The table lists the calculated band gaps of 9 crystals of space group Cm, obtained at the rVV10 level with VASP 6.6.1. All crystal structures had been relaxed beforehand using PBEsol. The average atomic mass came from the formula alone, not from the calculations.

\begin{tabular}{lrr}
\hline
crystal & mean atomic mass (u) & band gap (eV) \\
\hline
Zr3HfTiN5 & 57.01 & 0.00 \\
ZnCdHg4Te6 & 145.48 & 0.00 \\
In6SbAsP4 & 84.12 & 0.00 \\
Ge4SnTe5 & 104.72 & 0.32 \\
SiGe & 50.36 & 0.48 \\
Ga6SbAsP4 & 61.58 & 0.65 \\
AlGaIn4P6 & 61.82 & 0.92 \\
Al6SbAsP4 & 40.21 & 1.14 \\
BaSrTi2O6 & 41.67 & 1.92 \\
\hline
\end{tabular}

Crystals with a larger band gap mostly had a lower mean atomic mass. The tendency did not hold for Ge4SnTe5 and Zr3HfTiN5. Although Ge4SnTe5 had the larger band gap, 0.32 eV against 0.00 eV, its mean atomic mass was higher (104.72 u against 57.01 u). Where only one element changed, moving down its group, the band gap went down steadily: Al6SbAsP4 1.14 eV, Ga6SbAsP4 0.65 eV, In6SbAsP4 0.00 eV.